**Defect formation energy and outward shift of the neighbours for a set of aluminium vacancies**

The table lists defect formation energy and outward shift of the neighbours for 15 aluminium vacancies. All values were obtained from PBEsol calculations in VASP.

| crystal | crystal structure | defect | defect formation energy (eV) | mean outward shift of neighbours (Å) |
|---|---|---|---|---|
| AlAg | WC type | Al vacancy, +0.8% biaxial strain in the (0001) plane, cell of 35 atoms | 0.096 | −0.033 |
| NbAl6W | P4/mmm | Al vacancy (next to 8 Al and 4 W), cell of 31 atoms | 0.451 | −0.025 |
| Al5Sb2P3 | I-4m2 | Al vacancy (site 1 of 3), cell of 29 atoms | 2.755 | −0.301 |
| Al2PN | P3m1 | Al vacancy (3-fold site), cell of 35 atoms | 2.950 | 0.471 |
| Ti4AlGeC2 | P-6m2 | Al vacancy, cell of 31 atoms | 3.094 | 0.003 |
| AlCo | CsCl type | Al vacancy, cell of 31 atoms | 3.403 | −0.011 |
| Al2GaAs3 | P3m1 | Al vacancy (site 2 of 2), cell of 23 atoms | 3.668 | −0.197 |
| Al5As2P3 | R3m | Al vacancy (site 3 of 5), cell of 29 atoms | 4.022 | −0.237 |
| Al6As5P | Cm | Al vacancy (site 3 of 4), cell of 35 atoms | 4.343 | −0.152 |
| AlIn3As2P2 | Pm | Al vacancy, cell of 31 atoms | 4.365 | −0.188 |
| Al2GaInP4 | R3m | Al vacancy (site 2 of 2), cell of 31 atoms | 4.722 | −0.037 |
| MgAl2C2 | P-3m1 | Al vacancy, cell of 29 atoms | 4.863 | 0.130 |
| Al3GaP4 | Amm2 | Al vacancy (site 2 of 2), cell of 31 atoms | 5.025 | −0.118 |
| VAlC2 | P6_3mc | Al vacancy, cell of 31 atoms | 6.716 | 0.097 |
| AlCl3 | – | Al vacancy, sheet, cell of 31 atoms | 8.360 | −0.011 |

No clear relation between defect formation energy and outward shift of the neighbours is apparent in this table. The highest defect formation energy in the table belongs to the Al vacancy in AlCl3 (8.360 eV), the lowest to the Al vacancy in AlAg (0.096 eV). Here the defects carry no charge, and their energies assume atoms are exchanged with the pure elements.